**Volume per atom and band gap for a set of crystals of space group Fm-3m**

Here we collect calculated volume per atom and band gap for 12 crystals of space group Fm-3m. The calculations used r2SCAN and were run in GPAW.

| crystal | volume per atom (Å³) | band gap (eV) |
|---|---|---|
| Ga6Mo | 16.923 | 0.0 |
| Au3Ge | 18.041 | 0.0 |
| LaLuB12 | 9.923 | 0.0 |
| Tl3BiCl6 | 35.814 | 1.7 |
| Na2TeBr6 | 33.393 | 2.0 |
| K2TiCl6 | 25.978 | 2.4 |
| K2NaRhF6 | 14.598 | 2.5 |
| K3ScCl6 | 30.964 | 4.6 |
| Rb3ScCl6 | 33.694 | 4.6 |
| Cs3ScCl6 | 37.189 | 4.6 |
| BiF3 | 11.649 | 4.8 |
| Na2LiInF6 | 12.978 | 5.9 |

Cs3ScCl6 has the largest volume per atom in the table (37.189 Å³), and LaLuB12 the smallest (9.923 Å³). In this table there is no clear relation between the band gap and the volume per atom. Averaged over the 5 crystals that contain chlorine, the volume per atom is 32.728 Å³. For the remaining crystals the mean is 16.786 Å³. Down the group, the volume per atom rises steadily: K3ScCl6 30.964 Å³, Rb3ScCl6 33.694 Å³, Cs3ScCl6 37.189 Å³.